### The ionisation energy, minimum direct gap and mean nearest-neighbour distance of films with (100) faces

For 7 films with (100) faces, we calculated the ionisation energy, minimum direct gap and mean nearest-neighbour distance with HSE06, using the unnamed plane-wave code. The results are collected in the table that follows.

| crystal | crystal structure | film | ionisation energy (eV) | minimum direct gap (eV) | mean nearest-neighbour distance (Å) |
|---|---|---|---|---|---|
| BiVO4(100) | I4_1/amd | 3.7 Å | 8.230 | 4.706 | 1.780 |
| ZnAlNO(100) | Pca2_1 | 5.5 Å | 6.030 | 3.323 | 1.783 |
| ScZrTaO6(100) | P4_2nm | 9.6 Å | 8.780 | 5.215 | 1.951 |
| Cu2GeSe2S(100) | Cmc2_1 | 17.3 Å | 5.473 | 1.364 | 2.301 |
| Zn2GeSnAs4(100) | I-4 | 14.4 Å | 5.361 | 1.060 | 2.456 |
| Ba2HfSe4(100) | I4/mmm | 7.7 Å | 4.670 | 1.841 | 2.777 |
| GeSn4Te5(100) | I4 | 4.9 Å | 4.571 | 0.861 | 2.819 |

There is a general tendency in the table for a larger minimum direct gap to go along with a higher ionisation energy. One exception is Ba2HfSe4(100). Its minimum direct gap of 1.841 eV is larger than the 1.364 eV of Cu2GeSe2S(100), but its ionisation energy, at 4.670 eV, is lower than that of Cu2GeSe2S(100), at 5.473 eV. The largest minimum direct gap belongs to ScZrTaO6(100) (5.215 eV), while GeSn4Te5(100) has the smallest (0.861 eV). Of the crystals in the table, 3 contain oxygen. Their mean minimum direct gap is 4.415 eV, against 1.282 eV for the others.